### Calculated elastic constant C12 and mean nearest-neighbour distance of crystals that contain magnesium

Below are 11 crystals that contain magnesium. For each, the elastic constant C12 and mean nearest-neighbour distance were calculated. The calculations used PBE+D3(BJ) in CP2K 2026.2.

```
crystal	structure	C12 (GPa)	mean nearest-neighbour distance (Å)
MgGeO3	R-3	125	1.918
MgSnO3	R-3	110	2.060
Mg3ZnO4	Pm-3m	94	2.129
Mg4ZnO5	I4/m	84	2.111
SrMgF4	P4/mmm	65	2.306
MgAuSn	half-Heusler	57	2.797
Mg2SeS	R3m	39	2.491
Mg4ZnSe5	I4/m	35	2.696
MgAl2As2	R-3m	33	2.561
MgTl2As2	R-3m	28	2.823
LiMgSn	half-Heusler	26	2.760
```

For MgGeO3, the elastic constant C12 is 125 GPa. No other crystal here reaches that. At the other end stands LiMgSn, with 26 GPa. The mean nearest-neighbour distance tends to fall as the elastic constant C12 rises. It is mostly smaller where the elastic constant C12 is higher. MgAuSn is an exception. Its elastic constant C12 is higher than that of MgAl2As2, 57 GPa against 33 GPa. Yet its mean nearest-neighbour distance is larger, 2.797 Å against 2.561 Å. Of the crystals listed, 4 contain oxygen. Their elastic constant C12 averages 103 GPa, against 40 GPa for the others.